A table of minimum direct gaps for crystals of space group Fm-3m

This table summarizes minimum direct gaps of 8 crystals of space group Fm-3m, as computed at the PW91 level with ABINIT. All structures had previously been relaxed at the PBEsol level. No calculation enters the mean atomic mass, which is fixed by the formula.

| crystal | mean atomic mass (u) | minimum direct gap (eV) |
|---|---|---|
| KNa2AlF6 | 23 | 5.4 |
| KNa2ScF6 | 24 | 5.3 |
| K2NbSbO6 | 39 | 2.4 |
| KNa2BiF6 | 41 | 3.8 |
| K2TaNbO6 | 45 | 1.9 |
| K2NbBiO6 | 48 | 0.5 |
| Ba2ZrTiO6 | 51 | 2.4 |
| Cs2InAgCl6 | 70 | 0.9 |

Where the minimum direct gap is larger, the mean atomic mass is usually lower. Compared with K2TaNbO6, Ba2ZrTiO6 has a larger minimum direct gap (2.4 eV versus 1.9 eV) and yet a higher mean atomic mass (51 u versus 45 u).

We find the smallest minimum direct gap for K2NbBiO6, 0.5 eV, and the largest for KNa2AlF6, 5.4 eV. A mean minimum direct gap of 4.8 eV is found for the 3 crystals that contain sodium. The remaining crystals average 1.6 eV.